# Log entry: lattice parameter c, lattice parameter b, minimum optical phonon frequency and density of crystals of space group Ibam

For 6 crystals of space group Ibam I ran PBE+D3(BJ) calculations in VASP to get the lattice parameter c, lattice parameter b, minimum optical phonon frequency and density. The values are in the table.

| crystal | c (Å) | b (Å) | min. optical phonon at Γ (cm⁻¹) | density (g/cm³) |
|---|---|---|---|---|
| SiTe2 | 6.350 | 9.17 | 51.8 | 4.91 |
| BeI2 | 5.960 | 11.26 | 44.4 | 4.38 |
| SiSe2 | 5.839 | 9.49 | 56.0 | 3.81 |
| BeBr2 | 5.499 | 10.42 | 50.6 | 3.55 |
| SiS2 | 5.520 | 9.56 | 85.0 | 2.15 |
| BeCl2 | 5.188 | 9.83 | 69.1 | 2.00 |

As a rough rule, a higher minimum optical phonon frequency comes with a lower density in these crystals. Compare SiTe2 and BeI2. The minimum optical phonon frequency of SiTe2 is higher (51.8 cm⁻¹ against 44.4 cm⁻¹), and still its density is higher (4.91 g/cm³ against 4.38 g/cm³). The minimum optical phonon frequency runs from 44.4 cm⁻¹ for BeI2 up to 85.0 cm⁻¹ for SiS2.